## Table of formation energy and elastic constant C13 for crystals of space group P4/mmm

Calculations with PBE in VASP gave the formation energy and elastic constant C13 shown below for 9 crystals of space group P4/mmm.

```
crystal    formation energy (eV/atom)  C13 (GPa)
YCd4BiO4                      -1.1814       46.7
Sr2ZrHfO6                     -3.3243       73.9
RbNaTa2O6                     -2.6142       74.7
TaNbB2                        -0.6407       87.9
NbAl                          -0.2935      105.0
GaNi3Hg2                       0.0005      112.5
TiWC2                         -0.4732      113.6
Al5Ni3Cu2                     -0.4933      125.7
RhW                           -0.1646      192.2
```

Of all entries, GaNi3Hg2 has the highest formation energy (0.0005 eV/atom). The lowest belongs to Sr2ZrHfO6 (-3.3243 eV/atom). Most crystals with a higher formation energy also show a higher elastic constant C13. Compare NbAl and Al5Ni3Cu2. The formation energy is -0.2935 eV/atom for NbAl and -0.4933 eV/atom for Al5Ni3Cu2, and the elastic constant C13 is 105.0 GPa for NbAl and 125.7 GPa for Al5Ni3Cu2. The crystal with the higher formation energy thus has the lower elastic constant C13, against the tendency.